# Calculated densities of states near the Fermi level of crystals of three elements

Below are the densities of states near the Fermi level of 11 crystals of three elements. They come from PW91 calculations in FLEUR MaX-R8.1. The crystal structures were relaxed with PBE beforehand. The mean atomic mass is not a calculated result. It follows from the formula.

| crystal | structure | mean atomic mass (u) | DOS within 0.2 eV of the Fermi level (states/eV per atom) |
|---|---|---|---|
| CdIr3N | Pm-3m | 140.6 | 0.8 |
| TaSnS2 | P6_3/mmc | 90.9 | 0.3 |
| HfGa5Co | P4/mmm | 83.7 | 0.4 |
| Fe3Co2Ni | P-3m1 | 57.3 | 1.2 |
| NaGdGa6 | P4/mmm | 74.8 | 0.5 |
| BaHfH6 | R-3m | 40.2 | 0.1 |
| Al5Co2Ru3 | P2/m | 55.6 | 0.6 |
| Ti2AlCu | Pmmm | 46.6 | 1.0 |
| InNi4Ge | P-6m2 | 70.4 | 0.6 |
| Mg2Ni3P | R-3m | 42.6 | 0.5 |
| Al6NiPt | P-6m2 | 52.0 | 0.5 |

The highest density of states near the Fermi level in the table belongs to Fe3Co2Ni (1.2 states/eV per atom). The lowest density of states near the Fermi level belongs to BaHfH6 (0.1 states/eV per atom). Density of states near the Fermi level and mean atomic mass vary without a clear pattern across the table.